The table below lists 11 crystals that contain oxygen with their mean nearest-neighbour distance, formation energy and density, all of them calculated with PBEsol in the unnamed plane-wave code. Calculations like these can't show whether every one of these crystals can be made, and some are known only on paper.

| crystal | structure | mean nearest-neighbour distance (Å) | formation energy (eV/atom) | density (g/cm³) |
|---|---|---|---|---|
| ScTiO3 | Pmn2_1 | 2.057 | -3.24 | 4.9 |
| MgAlGaO4 | Imma | 1.941 | -2.62 | 4.4 |
| LiMn2FeO6 | R3 | 1.868 | -1.75 | 4.9 |
| ZrHfPb2O6 | P4/mmm | 2.233 | -2.51 | 9.2 |
| HfWO5 | I4mm | 1.863 | -2.59 | 5.5 |
| SrYCoO4 | I4mm | 2.020 | -2.50 | 6.1 |
| SrCuPbO3 | C2/c | 2.130 | -1.52 | 7.8 |
| ScBO3 | R-3c | 1.529 | -3.09 | 3.5 |
| KLaCrO3 | Imm2 | 2.095 | -2.18 | 5.3 |
| PrBi2ClO4 | P4/mmm | 2.404 | -2.03 | 8.1 |
| GaFe2BiO6 | R3 | 1.962 | -1.33 | 7.6 |

If you run down the column, PrBi2ClO4 has the largest mean nearest-neighbour distance at 2.404 Å, and ScBO3 has the smallest at 1.529 Å. The density and the mean nearest-neighbour distance go the same way on the whole, in that the higher the one, the larger the other, as a rule rather than without fail. The tendency does not hold for every pair. GaFe2BiO6 has the higher density (7.6 g/cm³ against 5.3 g/cm³ for KLaCrO3), yet its mean nearest-neighbour distance of 1.962 Å is smaller than that of KLaCrO3, at 2.095 Å. We see the same kind of exception again with HfWO5 and ScTiO3. Here HfWO5 has the higher density, 5.5 g/cm³ against 4.9 g/cm³ for ScTiO3, so you might expect its mean nearest-neighbour distance to follow, but the mean nearest-neighbour distance of HfWO5 is smaller, at 1.863 Å compared with 2.057 Å.